Calculated density and elastic constant C12 for crystals that contain germanium

This entry collects the density and elastic constant C12 of 14 crystals that contain germanium. All values come from MACE-MPA-0 calculations run in MACE 0.3.16.

```
crystal	structure	density (g/cm³)	C12 (GPa)
Ge4Se3S	Pm-3m	5.2	15
Na6GeSe	P-6m2	2.2	18
SiGe2Pb	P-4m2	6.0	25
ZnGeSe3	R-3	5.0	49
Si4Ge	R-3m	2.9	52
GeSn2C	R3m	6.0	53
CdCu2GeO4	P-3m1	5.8	62
BaSi3GeO9	P-6c2	3.9	70
ZrSi3Ge2C2	P3m1	4.7	80
Mg2HfGeO6	R3	6.0	111
Ru2Ge3	I4/mmm	9.6	138
Ta3Co3SiGe2	P-6	11.9	161
MnNi2Ge	Heusler	8.3	162
Ir3RuSi3Ge	R3	12.9	228
```

Of the crystals in the table, Ir3RuSi3Ge has the highest elastic constant C12, at 228 GPa, and Ge4Se3S has the lowest, at 15 GPa. Sorting the table by elastic constant C12 shows the density changing in the same direction in most cases, if not in all. Among the crystals that break the pattern are BaSi3GeO9 and SiGe2Pb, where a higher elastic constant C12 for BaSi3GeO9 (70 GPa against 25 GPa) goes with a lower density (3.9 g/cm³ against 6.0 g/cm³). Taking only the 3 crystals that contain selenium, the elastic constant C12 averages 27 GPa, whereas the others average 104 GPa.